Computed change in volume per atom, substitution energy and distance to the site's neighbours in point defects in crystals that contain silver

I ran r2SCAN calculations in VASP for 14 point defects in crystals that contain silver. The table gives the resulting change in volume per atom, substitution energy and distance to the site's neighbours for each of them.

\begin{tabular}{lrrrrr}
\hline
crystal & crystal structure & defect & change in volume (\%) & substitution energy (eV) & mean distance to neighbours (Å) \\
\hline
Ag3AsS4 & P-43m & Si-doped, cell of 32 atoms & -1.233 & -2.02 & 2.134 \\
Ag3AsSe4 & I-42m & Cd-doped, cell of 32 atoms & 0.898 & -0.75 & 2.666 \\
Li2AgSn & F-43m & Au-doped, cell of 32 atoms & -0.319 & -0.68 & 2.812 \\
Al4Ag3 & I4/mmm & Cd-doped, cell of 35 atoms & 1.004 & 0.40 & 2.885 \\
GaAgTe2 & I-42d & Zn-doped, cell of 32 atoms & 0.297 & 0.42 & 2.683 \\
CuAgS & Pnma & P-doped, cell of 24 atoms & 1.755 & 0.60 & 2.331 \\
AlAg & Pm & Si-doped, cell of 32 atoms & -0.188 & 0.78 & 2.837 \\
InAgS2 & I-42d & Hg-doped, cell of 32 atoms & 1.638 & 1.04 & 2.643 \\
SrAgAs & P6\_3/mmc & Pb-doped, cell of 24 atoms & 3.676 & 1.64 & 2.846 \\
BaAgBi & P6\_3/mmc & Rb-doped, cell of 24 atoms & 0.897 & 1.69 & 3.749 \\
Ag & hcp & Co-doped, cell of 36 atoms & -0.930 & 1.72 & 2.853 \\
AlGaAg2Te4 & I-4 & Ge-doped, cell of 32 atoms & 0.908 & 1.92 & 2.748 \\
Ag5Pb2O6 & P-31m & N-doped, cell of 26 atoms & -0.922 & 3.09 & 2.164 \\
AlAgS2 & I-42d & Pb-doped, cell of 32 atoms & 3.426 & 3.24 & 2.660 \\
\hline
\end{tabular}

The largest distance to the site's neighbours in the table belongs to Rb-doped BaAgBi (3.749 Å), the smallest to Si-doped Ag3AsS4 (2.134 Å). Sorting the table by substitution energy does not bring the distance to the site's neighbours values into any recognizable order. If I take only the 4 crystals that contain sulfur, the mean distance to the site's neighbours is 2.442 Å. Without them it is 2.824 Å. Rb-doped BaAgBi and Co-doped Ag have nearly the same substitution energy (1.69 eV and 1.72 eV) but clearly different distances to the site's neighbours (3.749 Å and 2.853 Å).